The band gap and formation energy in this table rest on calculations with PBE in VASP 6.6.1 and cover 10 crystals that contain lead. The calculations do not produce the mean atomic mass. The formula alone determines it.

| crystal | band gap (eV) | formation energy (eV/atom) | mean atomic mass (u) |
|---|---|---|---|
| Pb2Br2O (Cmmm) | 1.1 | -0.9230 | 118.0 |
| SrPbTe2 (R-3m) | 1.6 | -1.0573 | 137.5 |
| ZnCdPb4O6 (Cm) | 1.4 | -1.0440 | 91.9 |
| SnPb2Te2Se (P-3m1) | 0.4 | -0.4165 | 144.5 |
| Pb5Se3S2 (C2/m) | 0.5 | -0.5556 | 133.7 |
| SnPb4Te4Se (R3m) | 0.6 | -0.4115 | 153.7 |
| CaLi2PbO4 (I-42m) | 1.5 | -1.8258 | 40.6 |
| Cs2SnPbBr3Cl3 (Pm) | 1.4 | -1.4436 | 93.8 |
| Ge2SnPb (Pmm2) | 0.0 | 0.1686 | 117.8 |
| SrPbBi4O8 (Amm2) | 1.0 | -1.3657 | 89.9 |

The formation energy and the band gap mostly run in opposite directions: a higher formation energy usually comes with a smaller band gap. SrPbTe2 runs against this trend. Its formation energy is higher than that of Cs2SnPbBr3Cl3 (-1.0573 eV/atom against -1.4436 eV/atom), yet its band gap is larger (1.6 eV against 1.4 eV).

Among the crystals that contain selenium, 3 in number, the band gap averages 0.5 eV. Among the rest it averages 1.1 eV. Of all entries, SrPbTe2 has the largest band gap (1.6 eV) and Ge2SnPb the smallest band gap (0.0 eV). The calculations leave open whether all of these crystals can be made, and some of them exist only on paper.